## Calculated maximum atomic spin moment, maximum gap near the Fermi level and outward shift of the neighbours for gallium vacancies in crystals that contain oxygen

The table below lists 9 gallium vacancies in crystals that contain oxygen with their maximum atomic spin moment, maximum gap near the Fermi level and outward shift of the neighbours, all of them calculated with r2SCAN in VASP.

```
crystal,crystal structure,defect,max. spin moment of an atom (μB),max. gap near the Fermi level (eV),mean outward shift of neighbours (Å)
GaPbBO4,Pnma,"Ga vacancy, cell of 27 atoms",0.565,2.78,0.090
Al3GaO6,R3,"Ga vacancy, cell of 39 atoms",0.561,4.81,0.130
AlGaO3,R32,"Ga vacancy, cell of 39 atoms",0.538,3.94,0.146
GaInO3,R3c,"Ga vacancy, cell of 39 atoms",0.522,1.82,0.198
ScGa2InO6,R3,"Ga vacancy (site 1 of 2), cell of 39 atoms",0.519,2.78,0.223
MgScGaO4,Imma,"Ga vacancy, cell of 27 atoms",0.432,3.00,0.279
ZnGa2O4,spinel,"Ga vacancy, cell of 27 atoms",0.401,2.26,0.180
LaGaO3,R-3c,"Ga vacancy, cell of 29 atoms",0.395,4.08,0.048
Ga2O3,Ia-3,"Ga vacancy (site 2 of 2), cell of 39 atoms",0.295,3.00,0.177
```

If you try to line up the outward shifts of the neighbours against the maximum atomic spin moments, no clear pattern comes out for these crystals. Of all the crystals here, the maximum atomic spin moment is largest for the Ga vacancy in GaPbBO4 (0.565 μB) and smallest for the Ga vacancy in Ga2O3 (0.295 μB).